Calculations with rVV10 in the unnamed plane-wave code provided the minimum direct gap and formation energy of 12 crystals that contain indium, which are listed in the table below. The column with the mean atomic mass is derived from the formula and not from any calculation.

| crystal | structure | minimum direct gap (eV) | formation energy (eV/atom) | mean atomic mass (u) |
|---|---|---|---|---|
| InGeBi3Te7 | P3m1 | 0.51 | −0.20 | 142 |
| InBiTe2Se | R3m | 0.47 | −0.29 | 132 |
| InGeBi3Se7 | P3m1 | 0.39 | −0.38 | 114 |
| In2Bi2Te3S3 | Pm | 0.53 | −0.36 | 113 |
| In2ICl | Amm2 | 1.22 | −0.88 | 98 |
| GaInSeS2 | Cmc2_1 | 1.10 | −0.66 | 66 |
| InGeSb3S7 | P3m1 | 0.55 | −0.43 | 65 |
| GaInS2 | P6_3mc | 0.56 | −0.65 | 62 |
| In2SiS3 | P-1 | 1.74 | −0.62 | 59 |
| ScInGeS4 | R3m | 1.00 | −1.04 | 52 |
| In2Ge2O5 | P-3m1 | 0.39 | −1.22 | 51 |
| MgIn2O4 | spinel | 1.66 | −2.03 | 45 |

For most pairs of crystals, the one with the higher formation energy also has the higher mean atomic mass. The comparison of In2SiS3 with In2ICl departs from the trend: the formation energy is −0.62 eV/atom for In2SiS3 and −0.88 eV/atom for In2ICl, but the mean atomic mass is 59 u and 98 u, so In2SiS3 has the lower value. The mean formation energy is −0.31 eV/atom among the 4 crystals that contain bismuth and −0.94 eV/atom among the others. Among these crystals, InGeBi3Te7 has the highest formation energy, at −0.20 eV/atom, and MgIn2O4 the lowest, at −2.03 eV/atom.